This table holds entropy at 298 K and transverse speed of sound for 7 crystals of four elements, each obtained from PET-OMAD-S calculations run in UPET.

<table>
<tr><th>crystal</th><th>structure</th><th>entropy at 298 K (J/(K·mol of atoms))</th><th>transverse speed of sound (km/s)</th></tr>
<tr><td>AlBAsN</td><td>R3m</td><td>14.4</td><td>4.54</td></tr>
<tr><td>SrMo2PbO8</td><td>I-4</td><td>25.1</td><td>2.20</td></tr>
<tr><td>Li4Zn4AsP3</td><td>P-43m</td><td>26.0</td><td>3.51</td></tr>
<tr><td>MgZnSeS</td><td>R3m</td><td>31.6</td><td>2.41</td></tr>
<tr><td>MgZn2TeSe2</td><td>P3m1</td><td>37.5</td><td>2.00</td></tr>
<tr><td>GaInCu2Te4</td><td>I-4</td><td>42.5</td><td>1.84</td></tr>
<tr><td>ZnCdTeSe</td><td>R3m</td><td>42.6</td><td>1.78</td></tr>
</table>

The entropy at 298 K ranges from 14.4 J/(K·mol of atoms) for AlBAsN to 42.6 J/(K·mol of atoms) for ZnCdTeSe. Crystals with a higher transverse speed of sound mostly have a lower entropy at 298 K. Li4Zn4AsP3 and SrMo2PbO8 go against this: Li4Zn4AsP3 has the higher transverse speed of sound (3.51 km/s against 2.20 km/s), yet its entropy at 298 K is higher, 26.0 J/(K·mol of atoms) against 25.1 J/(K·mol of atoms). 3 entries contain tellurium. Their entropy at 298 K averages 40.9 J/(K·mol of atoms), compared with 24.3 J/(K·mol of atoms) for the others.